### Point defects in crystals that contain silicon: change in volume per atom and distance to the site's neighbours

The table below lists the change in volume per atom and distance to the site's neighbours of 13 point defects in crystals that contain silicon, all calculated with MACE-MPA-0 in MACE.

| crystal | crystal structure | defect | change in volume (%) | mean distance to neighbours (Å) |
|---|---|---|---|---|
| SiO2 | P3_121 | B-doped, cell of 27 atoms | -0.35 | 1.474 |
| LaScSi2O7 | C2 | 4.76% N | 0.68 | 1.674 |
| Si3Ge3N8 | Pm | 8.33% Al | 0.03 | 1.836 |
| Si3GeC4 | P3m1 | 16.7% In | 5.69 | 2.173 |
| Si | Cmcm | Ni-doped, cell of 36 atoms | -0.89 | 2.230 |
| Si4GeC3 | Cm | 8.33% As | 3.86 | 2.319 |
| CoNiSi4 | P4/mmm | Ru-doped, cell of 24 atoms | 2.28 | 2.411 |
| Na2SiO3 | Cmc2_1 | 25% Zn | -0.06 | 2.414 |
| MnCo2Si | Heusler | 12.5% Fe | -0.23 | 2.422 |
| ZrSiC2 | R3m | As-doped, cell of 28 atoms | 4.49 | 2.593 |
| Ta4SiC3 | P6_3/mmc | 16.7% As | 0.30 | 2.642 |
| SiGe | Cm | 5.56% Bi | 1.90 | 2.677 |
| HfTi3Si8 | Amm2 | Ge-doped, cell of 36 atoms | 0.49 | 2.829 |

The distance to the site's neighbours does not follow the change in volume per atom in any clear way across these crystals.